For each of 9 crystals of the CdI2 type, the table shows the elastic constant C13 and lattice parameter c. These are calculated values (PET-OMAD-S, UPET).

```
crystal  C13 (GPa)  c (Å)
Nb2Mo       159.02   2.83
Ta2Nb       147.29   2.86
V2C         113.72   4.50
Al2Mo        62.91   2.69
PdTe2        58.11   4.92
SrGe2        34.44   5.07
BaSi2        32.98   5.22
BaPb2        20.46   5.12
SrPb2        15.95   4.94
```

- Ordering the crystals by rising elastic constant C13 puts them roughly in order of falling lattice parameter c.
- Ta2Nb and Al2Mo are an exception. Ta2Nb has a higher elastic constant C13 than Al2Mo (147.29 GPa and 62.91 GPa), but a larger lattice parameter c (2.86 Å and 2.69 Å).
- By elastic constant C13, Nb2Mo comes out on top with 159.02 GPa and SrPb2 at the bottom with 15.95 GPa.